**A computational survey of elastic constant C11, shear modulus and band gap in crystals that contain arsenic**

The table lists the elastic constant C11, shear modulus and band gap of 9 crystals that contain arsenic, calculated at the RPBE level with GPAW.

| crystal | C11 (GPa) | shear modulus (GPa) | band gap (eV) |
|---|---|---|---|
| InAs (rock salt) | 116.59 | 24.8 | 0.00 |
| Ge3As4 (P-43m) | 71.15 | 26.9 | 0.31 |
| Si3As4 (P-43m) | 89.62 | 37.0 | 0.53 |
| Al2InAs3 (P3m1) | 106.64 | 33.6 | 0.63 |
| Al2SbAs (P-4m2) | 103.77 | 33.3 | 0.75 |
| GaAlAs2 (P-4m2) | 119.37 | 39.0 | 0.79 |
| Al2GaAs3 (P3m1) | 120.78 | 39.2 | 0.90 |
| Al2AsP (R3m) | 135.44 | 42.9 | 1.53 |
| Al3As2P (P3m1) | 131.11 | 41.7 | 1.54 |

The highest elastic constant C11 in the table, 135.44 GPa, belongs to Al2AsP, and the lowest, 71.15 GPa, to Ge3As4. Crystals with a higher elastic constant C11 tend to have a larger band gap.

This tendency is not without exceptions. Although InAs has the higher elastic constant C11 (116.59 GPa against 89.62 GPa for Si3As4), its band gap of 0.00 eV is smaller than that of Si3As4, 0.53 eV. The mean elastic constant C11 is 119.52 GPa for the 6 crystals that contain aluminium and 92.45 GPa for all others.